For 10 crystals that contain gold, the product of resistivity and mean free path, Drude plasma energy and volume per atom below were calculated with r2SCAN in the unnamed plane-wave code.

```json
[
  {"crystal": "Y3Zn2Au (P4/mmm)", "resistivity × mean free path (×10⁻¹⁶ Ω m²)": 15.44, "Drude plasma energy (eV)": 3.8, "volume per atom (Å³)": 22.742},
  {"crystal": "AgAuPdSn2 (P3m1)", "resistivity × mean free path (×10⁻¹⁶ Ω m²)": 14.43, "Drude plasma energy (eV)": 5.8, "volume per atom (Å³)": 20.617},
  {"crystal": "SrGa2Au3 (P6/mmm)", "resistivity × mean free path (×10⁻¹⁶ Ω m²)": 13.14, "Drude plasma energy (eV)": 5.8, "volume per atom (Å³)": 20.639},
  {"crystal": "LuAu (CsCl type)", "resistivity × mean free path (×10⁻¹⁶ Ω m²)": 10.96, "Drude plasma energy (eV)": 6.2, "volume per atom (Å³)": 21.515},
  {"crystal": "InAgAu2Sb (P3m1)", "resistivity × mean free path (×10⁻¹⁶ Ω m²)": 12.62, "Drude plasma energy (eV)": 6.2, "volume per atom (Å³)": 22.538},
  {"crystal": "AgAuPd2Sn (P3m1)", "resistivity × mean free path (×10⁻¹⁶ Ω m²)": 11.11, "Drude plasma energy (eV)": 6.3, "volume per atom (Å³)": 18.884},
  {"crystal": "InCu4Au (F-43m)", "resistivity × mean free path (×10⁻¹⁶ Ω m²)": 9.52, "Drude plasma energy (eV)": 7.0, "volume per atom (Å³)": 14.027},
  {"crystal": "AuPt (R-3m)", "resistivity × mean free path (×10⁻¹⁶ Ω m²)": 8.22, "Drude plasma energy (eV)": 7.1, "volume per atom (Å³)": 16.305},
  {"crystal": "ZnAu3 (Cmmm)", "resistivity × mean free path (×10⁻¹⁶ Ω m²)": 9.89, "Drude plasma energy (eV)": 7.7, "volume per atom (Å³)": 16.814},
  {"crystal": "CuAu3 (Pmm2)", "resistivity × mean free path (×10⁻¹⁶ Ω m²)": 8.59, "Drude plasma energy (eV)": 8.5, "volume per atom (Å³)": 16.261}
]
```

The largest volume per atom belongs to Y3Zn2Au, at 22.742 Å³, and the smallest volume per atom to InCu4Au, at 14.027 Å³. Crystals with a larger volume per atom mostly have a lower Drude plasma energy. The tendency does not hold for LuAu against AgAuPdSn2. With a volume per atom of 21.515 Å³ against 20.617 Å³, LuAu still has a Drude plasma energy of 6.2 eV, which is higher than the 5.8 eV of AgAuPdSn2. Likewise, InAgAu2Sb has a larger volume per atom than SrGa2Au3, 22.538 Å³ compared with 20.639 Å³, and still its Drude plasma energy is higher, 6.2 eV compared with 5.8 eV. Y3Zn2Au and InAgAu2Sb have nearly the same volume per atom (22.742 Å³ and 22.538 Å³), but their Drude plasma energy differs clearly: 3.8 eV against 6.2 eV.